Using SevenNet with SevenNet-l3i5, I calculated the elastic constant C33, maximum zone-centre phonon frequency without LO shift and longitudinal speed of sound of 16 crystals of three elements, as listed below.

| crystal | structure | C33 (GPa) | max. phonon at Γ, no LO shift (cm⁻¹) | longitudinal speed of sound (km/s) |
|---|---|---|---|---|
| Rb3As5O9 | P31m | 29.6 | 803.1 | 2.5 |
| NaTaAs2 | R-3m | 51.9 | 213.1 | 3.1 |
| TiSn3S8 | R-3m | 75.7 | 298.8 | 4.1 |
| SrHfCu10 | P6/mmm | 180.0 | 297.9 | 4.3 |
| HgGeO3 | R32 | 201.5 | 650.8 | 4.5 |
| FeNi2Pt | P-6m2 | 278.0 | 330.8 | 4.5 |
| Fe7Pd6Pt | P4/mmm | 272.3 | 325.9 | 4.6 |
| CeNO4 | I4_1/amd | 260.0 | 756.2 | 5.2 |
| TaVCo6 | P-6m2 | 366.4 | 290.2 | 5.7 |
| HfNbO4 | I-4m2 | 175.6 | 527.8 | 5.7 |
| Co2NiCu | I4/mmm | 333.1 | 303.9 | 6.3 |
| V2FeRu | P4/mmm | 386.6 | 290.2 | 6.4 |
| Hf2NbO6 | P-3m1 | 335.3 | 558.6 | 6.4 |
| ZrVB2 | P4/mmm | 423.5 | 690.0 | 7.5 |
| Mg4ZnO5 | I4/m | 248.1 | 488.8 | 8.1 |
| NbSi7C8 | R3m | 408.2 | 861.5 | 9.6 |

Crystals with a higher longitudinal speed of sound mostly had a higher elastic constant C33 as well. One exception was Mg4ZnO5: its longitudinal speed of sound was higher than that of TaVCo6 (8.1 km/s against 5.7 km/s), yet its elastic constant C33 was lower (248.1 GPa against 366.4 GPa). The lowest longitudinal speed of sound belonged to Rb3As5O9 (2.5 km/s) and the highest longitudinal speed of sound to NbSi7C8 (9.6 km/s). Averaged over the 3 crystals that contain niobium, the longitudinal speed of sound was 7.2 km/s. For the others the mean was 5.1 km/s.